Calculated work function and density of states near the Fermi level for films with (110) faces

Each of the 8 films with (110) faces in the table was calculated with PBE in CP2K, and the columns give the work function and density of states near the Fermi level that came out. We did not relax the structures with the same method. They had been relaxed with LDA before these calculations.

```
crystal	crystal structure	film	work function (eV)	DOS within 0.2 eV of the Fermi level (states/eV per atom)
SrMgScCd(110)	P4mm	7.8 Å	3.0	1.2
HfC(110)	rock salt	8.1 Å	3.6	0.4
AlIr(110)	CsCl type	10.5 Å	5.1	0.3
NbNiSi(110)	half-Heusler	9.8 Å	4.6	0.4
MoSiGe(110)	I4mm	11.4 Å	4.3	0.5
TiMo(110)	C2/m	3.9 Å	3.6	0.9
TiWSi4(110)	F222	6.0 Å	4.4	0.6
TaNbWC3(110)	I4mm	6.6 Å	3.8	0.5
```

Crystals with a larger work function tend to have a lower density of states near the Fermi level, though this is not a strict rule. An example that breaks the trend is TiWSi4(110), which has a larger work function than HfC(110) (4.4 eV and 3.6 eV) but a density of states near the Fermi level that is higher (0.6 states/eV per atom and 0.4 states/eV per atom). In the density of states near the Fermi level column the two ends are SrMgScCd(110) and AlIr(110): SrMgScCd(110) has the highest density of states near the Fermi level with 1.2 states/eV per atom, and AlIr(110) the lowest density of states near the Fermi level with 0.3 states/eV per atom.